For 17 crystals that contain oxygen, I calculated the densities with RPBE+D4 in VASP 6.6.1. The results are in the table below. The mean atomic mass follows from the formula alone and was not calculated.

```
crystal          mean atomic mass (u)  density (g/cm³)
MnO2 (P-3m1)                    28.98              4.6
BaTiO3 (P4mm)                   46.64              5.8
PbO2 (fluorite)                 79.73             10.2
HfO2 (fluorite)                 70.16             10.8
SnO2 (rutile)                   50.24              6.7
Al2O3 (R-3)                     20.39              3.8
HfO2 (P4_2/nmc)                 70.16             10.5
ZnHgO2 (P4/mmm)                 74.49              9.5
SiO2 (P4_12_12)                 20.03              2.6
SrO (rock salt)                 51.81              4.9
NiO (rock salt)                 37.35              6.6
CoO (R-3m)                      37.47              6.6
WO3 (P4/nmm)                    57.96              6.8
SnO2 (fluorite)                 50.24              7.5
MgO2 (Pa-3)                     18.77              3.2
CoO (rock salt)                 37.47              6.6
ZnO (wurtzite)                  40.69              5.6
```

Of the crystals in the table, HfO2 (fluorite) has the highest density, at 10.8 g/cm³, and SiO2 has the lowest density, at 2.6 g/cm³. There is a general tendency for the density to be higher where the mean atomic mass is higher. An exception can be seen in SrO, whose mean atomic mass (51.81 u) is higher than that of NiO (37.35 u), while its density (4.9 g/cm³) is lower than that of NiO (6.6 g/cm³). The lower density of SrO compared with NiO comes from the space its atoms occupy. Each takes up 17.62 Å³ on average, against 9.43 Å³, and this outweighs their greater mass.